The following table gives calculated values for 13 point defects in crystals that contain titanium. The density of states near the Fermi level and distance to the site's neighbours were computed with HSE06, and all runs were performed with the unnamed plane-wave code.

| crystal | crystal structure | defect | DOS within 0.4 eV of the Fermi level (states/eV per atom) | mean distance to neighbours (Å) |
|---|---|---|---|---|
| Ti | hcp | 3.12% Ga | 0.67 | 2.8592 |
| TiAl | P4/mmm | Zr-doped, cell of 32 atoms | 0.60 | 2.8876 |
| Ti4Co7Ge6 | Im-3m | 16.7% Sb | 0.58 | 2.4934 |
| Ti4As3 | I-43d | Sc-doped, cell of 28 atoms | 0.54 | 2.7832 |
| Ti5Se4 | I4/m | S-doped, cell of 27 atoms | 0.54 | 2.4928 |
| Ti5Sn3 | P6_3/mcm | Sb-doped, cell of 32 atoms | 0.52 | 2.8998 |
| TiSe | NiAs type | Sn-doped, cell of 36 atoms | 0.45 | 2.7507 |
| TiS | NiAs type | 4.17% Se | 0.37 | 2.5255 |
| Ti2N | rutile | 12.5% Hf | 0.34 | 2.1734 |
| TiAl3 | I4/mmm | 4.17% Hg | 0.32 | 2.8147 |
| Ti2AlC | P6_3/mmc | V-doped, cell of 32 atoms | 0.27 | 2.0147 |
| Ti5Al2C3 | R-3m | Si-doped, cell of 40 atoms | 0.24 | 2.9349 |
| TiRu | CsCl type | Nb-doped, cell of 32 atoms | 0.19 | 2.6595 |

Of the crystals in the table, Ti with 3.12% Ga has the highest density of states near the Fermi level, at 0.67 states/eV per atom, and Nb-doped TiRu the lowest, at 0.19 states/eV per atom. No clear relation between distance to the site's neighbours and density of states near the Fermi level is apparent in this table.